The values in this table are calculated net spin moment per atom and density of states near the Fermi level for 9 films that contain silver, obtained with PBEsol as implemented in VASP.

| crystal | crystal structure | film | net moment per atom (μB) | DOS within 0.2 eV of the Fermi level (states/eV per atom) |
|---|---|---|---|---|
| NiAg(110) | CsCl type | 12.7 Å | 0.17 | 1.356 |
| NiAgAu(0001) | – | 14 Å, Ni at the surface | 0.17 | 1.300 |
| Ni2AgAu(110) | – | 8 Å, Au at the surface | 0.19 | 1.416 |
| Ni6CuAg(111) | – | 8 Å, Ag at the surface | 0.38 | 1.322 |
| Ti2ZnAg(110) | P4/mmm | 8.0 Å | 0.41 | 1.019 |
| CoCu2Ag(11-20) | P-6m2 | 3.9 Å | 0.45 | 0.626 |
| TiAg3(111) | Cu3Au type | 9.4 Å | 0.50 | 1.167 |
| Co3AgPd(001) | – | 8 Å, Ag at the surface | 1.14 | 1.118 |
| Co3Ag(100) | Pmmn | 8.2 Å | 1.31 | 1.107 |

Across the table, the density of states near the Fermi level tends to be lower in crystals whose net spin moment per atom is larger. The tendency does not hold for TiAg3(111) and Ti2ZnAg(110). Although the net spin moment per atom of TiAg3(111), 0.50 μB, is larger than that of Ti2ZnAg(110), 0.41 μB, its density of states near the Fermi level of 1.167 states/eV per atom is higher than the 1.019 states/eV per atom of Ti2ZnAg(110). The 3 crystals that contain cobalt have a mean net spin moment per atom of 0.97 μB, the others one of 0.30 μB.